### Table of formation energy, density and volume per atom for crystals of space group Fd-3m

Using SevenNet with SevenNet-0, we calculated the formation energy, density and volume per atom of 9 crystals of space group Fd-3m. Here are the numbers. The mean atomic mass in the table comes straight from the formula, not from the calculations.

| crystal | mean atomic mass (u) | formation energy (eV/atom) | density (g/cm³) | volume per atom (Å³) |
|---|---|---|---|---|
| Sn2Bi2O7 | 69.76 | -1.5218 | 8.23 | 14.1 |
| Os2Sb2O7 | 66.91 | -1.0456 | 9.12 | 12.2 |
| Sn2Sb2O7 | 53.90 | -1.4022 | 6.57 | 13.6 |
| FeNi | 57.27 | -0.0198 | 8.42 | 11.3 |
| Y2Pb2O7 | 64.02 | -1.8848 | 7.41 | 14.4 |
| Os2As2O7 | 58.39 | -0.8231 | 8.20 | 11.8 |
| Os2Bi2O7 | 82.76 | -1.1121 | 10.58 | 13.0 |
| Ti2Sb2O7 | 41.02 | -2.1488 | 5.56 | 12.3 |
| Y2Hf2O7 | 58.80 | -3.5938 | 7.37 | 13.2 |

On the whole, the volume per atom goes down as the formation energy goes up: where the formation energy is higher, the volume per atom is mostly smaller. One exception is Sn2Sb2O7 compared with Ti2Sb2O7: Sn2Sb2O7 has the higher formation energy of the two (-1.4022 eV/atom against -2.1488 eV/atom), yet its volume per atom is larger (13.6 Å³ against 12.3 Å³).

A further exception shows up for Sn2Bi2O7 and Y2Hf2O7. With -1.5218 eV/atom against -3.5938 eV/atom, Sn2Bi2O7 has the higher formation energy of the two, while its volume per atom (14.1 Å³) is larger than that of Y2Hf2O7 (13.2 Å³). Going down the group in the series Os2As2O7 -0.8231 eV/atom, Os2Sb2O7 -1.0456 eV/atom, Os2Bi2O7 -1.1121 eV/atom, the formation energy decreases at every step. Of all the crystals listed, FeNi has the highest formation energy at -0.0198 eV/atom, while Y2Hf2O7 has the lowest at -3.5938 eV/atom.